# Films with (0001) faces that contain germanium: electron affinity and ionisation energy

This table holds electron affinity and ionisation energy of 8 films with (0001) faces that contain germanium. Each value is a PBE result from GPAW 26.7.0.

<table>
<tr><th>crystal</th><th>crystal structure</th><th>film</th><th>electron affinity (eV)</th><th>ionisation energy (eV)</th></tr>
<tr><td>Ge4Cl(0001)</td><td>–</td><td>13 Å, H-capped, Cl at the surface</td><td>5.9</td><td>5.92</td></tr>
<tr><td>SiGe(0001)</td><td>R-3m</td><td>12.9 Å, H-capped</td><td>3.6</td><td>4.64</td></tr>
<tr><td>Ge15P2N18(0001)</td><td>–</td><td>8 Å, P at the surface</td><td>4.8</td><td>5.73</td></tr>
<tr><td>GeO2(0001)</td><td>P3_121</td><td>7.7 Å</td><td>5.7</td><td>8.21</td></tr>
<tr><td>Ge5S4O6(0001)</td><td>–</td><td>10 Å, S at the surface</td><td>4.3</td><td>5.45</td></tr>
<tr><td>Ge(0001)</td><td>P6_3/mmc</td><td>13.3 Å, H-capped</td><td>4.3</td><td>4.40</td></tr>
<tr><td>Ge15Sb2N18(0001)</td><td>–</td><td>8 Å, Sb at the surface</td><td>4.4</td><td>5.12</td></tr>
<tr><td>GeSnH(0001)</td><td>–</td><td>7 Å, H-capped, H at the surface</td><td>4.6</td><td>4.67</td></tr>
</table>

Sorting by ionisation energy brings out a trend. A higher ionisation energy generally means a larger electron affinity. Against the trend, Ge5S4O6(0001) has a higher ionisation energy than GeSnH(0001), 5.45 eV against 4.67 eV, and an electron affinity that is smaller, 4.3 eV against 4.6 eV. The ionisation energy ranges from 4.40 eV for Ge(0001) to 8.21 eV for GeO2(0001).